## Results for crystals that contain barium: maximum zone-centre phonon frequency without LO shift and minimum optical phonon frequency

We calculated the maximum zone-centre phonon frequency without LO shift and minimum optical phonon frequency of 13 crystals that contain barium with PBE+D3, using CP2K, and collect the results here.

| crystal | max. phonon at Γ, no LO shift (cm⁻¹) | min. optical phonon at Γ (cm⁻¹) |
|---|---|---|
| BaIBr (half-Heusler) | 93.1 | 75 |
| BaSb2 (P6/mmm) | 95.1 | -63 |
| BaICl (half-Heusler) | 108.9 | 82 |
| BaAu2Se2 (I4/mmm) | 146.9 | -64 |
| Ba2Ag2BiP (P-6m2) | 158.7 | 20 |
| Ba2Ag2AsP (P-6m2) | 196.2 | 64 |
| BaCa3O (Pm-3m) | 212.7 | -141 |
| BaLiBi (P-62m) | 251.8 | 45 |
| BaLi2 (P6/mmm) | 265.6 | 154 |
| BaCu2S2 (I4/mmm) | 290.4 | 80 |
| BaAl4 (I4/mmm) | 330.4 | 76 |
| BaSi2 (CdI2 type) | 402.7 | 137 |
| Ba2SbPO6 (Fm-3m) | 656.5 | -131 |

We see no clear trend linking the minimum optical phonon frequency to the maximum zone-centre phonon frequency without LO shift in this set. In this table, BaLi2 has the highest minimum optical phonon frequency, at 154 cm⁻¹, and BaCa3O the lowest, at -141 cm⁻¹. With almost equal minimum optical phonon frequency (75 cm⁻¹ for BaIBr, 76 cm⁻¹ for BaAl4), these two still differ clearly in maximum zone-centre phonon frequency without LO shift: 93.1 cm⁻¹ against 330.4 cm⁻¹. A word on reading the phonon table: frequencies are imaginary wherever a negative number is shown, and that tells us the structure is unstable in this form.